The table lists the band gap and lattice parameter a of 15 crystals of space group I4_1/a, calculated at the PBEsol level with VASP.

\begin{tabular}{lrr}
\hline
crystal & band gap (eV) & a (Å) \\
\hline
TiNbS4 & 0.00 & 5.9871 \\
AgS4Br & 0.00 & 5.9200 \\
AuSn4 & 0.00 & 6.2271 \\
HfGeS4 & 0.00 & 5.8861 \\
BiAsS4 & 0.19 & 6.0861 \\
CaWSe4 & 0.32 & 6.4043 \\
TaBiO4 & 3.24 & 5.3148 \\
NaTcO4 & 2.94 & 5.3285 \\
CaMn2O4 & 0.63 & 5.8152 \\
ZrSnO4 & 3.15 & 5.0829 \\
HfSnO4 & 3.05 & 5.0590 \\
WAsSe4 & 0.00 & 6.4912 \\
HfGeSe4 & 0.00 & 6.2349 \\
LiAlH4 & 3.57 & 4.5071 \\
TiSnO4 & 2.11 & 4.9136 \\
\hline
\end{tabular}

With some exceptions, the crystals with a larger band gap show a smaller lattice parameter a. This tendency is not without exceptions. Although CaWSe4 has the larger band gap (0.32 eV against 0.00 eV for AgS4Br), its lattice parameter a of 6.4043 Å is larger than that of AgS4Br, 5.9200 Å.

Another deviation is found for BiAsS4 relative to HfGeS4. Despite a larger band gap (0.19 eV versus 0.00 eV), BiAsS4 has a lattice parameter a of 6.0861 Å, which is larger than the 5.8861 Å obtained for HfGeS4. Substitution down a single group, as in TiSnO4 2.11 eV, ZrSnO4 3.15 eV, HfSnO4 3.05 eV, affects the band gap in a non-monotonic manner.